### Crystals that contain zirconium, volume per atom and density

For 9 crystals that contain zirconium I calculated the volume per atom and density with r2SCAN, using VASP 6.6.1. The results are in the table below. The mean atomic mass column comes from the chemical formula alone.

| crystal | volume per atom (Å³) | mean atomic mass (u) | density (g/cm³) |
|---|---|---|---|
| ZrNbCN (R3m) | 11.74 | 52.5 | 7.4 |
| ZrNb5N6 (Cmmm) | 10.97 | 53.3 | 8.1 |
| Zr7HfC5N3 (Cm) | 12.63 | 57.4 | 7.6 |
| Zr3HfC4 (Cmmm) | 12.92 | 62.5 | 8.0 |
| PbZrO3 (P4mm) | 14.57 | 69.3 | 7.9 |
| Zr2Pd12Si3Ge (P-6) | 15.12 | 89.8 | 9.9 |
| ZrHfSnSe6 (P3m1) | 25.11 | 95.8 | 6.3 |
| ZrIr (CsCl type) | 17.92 | 141.7 | 13.1 |
| Zr5Hf5Pt6 (Amm2) | 19.47 | 157.4 | 13.4 |

The largest volume per atom in the table belongs to ZrHfSnSe6 (25.11 Å³), the smallest to ZrNb5N6 (10.97 Å³). Where the volume per atom is larger, the mean atomic mass is usually higher too. One case against the trend: for ZrNbCN the volume per atom is 11.74 Å³ and the mean atomic mass is 52.5 u, for ZrNb5N6 the volume per atom is 10.97 Å³ and the mean atomic mass is 53.3 u. The larger volume per atom here comes with the lower mean atomic mass. Averaged over the 3 crystals that contain nitrogen, the volume per atom is 11.78 Å³, against 17.52 Å³ for the rest.